Table of mean nearest-neighbour distance and band gap for films with (110) faces

We calculated the mean nearest-neighbour distance and band gap of 10 films with (110) faces with PBEsol+D3 in SIESTA. The table reports the results.

| crystal | crystal structure | film | mean nearest-neighbour distance (Å) | band gap (eV) |
|---|---|---|---|---|
| RbI(110) | CsCl type | 9.2 Å | 3.749 | 3.25 |
| RbCl(110) | CsCl type | 16.5 Å | 3.334 | 4.71 |
| CdTe(110) | zinc blende | 13.8 Å | 2.770 | 1.38 |
| AlAs(110) | zinc blende | 10.1 Å | 2.450 | 0.69 |
| GaCuSe2(110) | I-42d | 4.0 Å | 2.370 | 1.97 |
| Sn2IF3(110) | Cmcm | 8.1 Å | 2.368 | 2.82 |
| ZnS(110) | zinc blende | 7.7 Å | 2.284 | 2.81 |
| K2Zn6O7(110) | P4_2/mnm | 7.7 Å | 2.003 | 0.00 |
| ZnF2(110) | rutile | 10.2 Å | 1.982 | 3.38 |
| In2Ge2O7(110) | C2/m | 5.3 Å | 1.849 | 1.49 |

The mean nearest-neighbour distance does not follow the band gap in any evident way.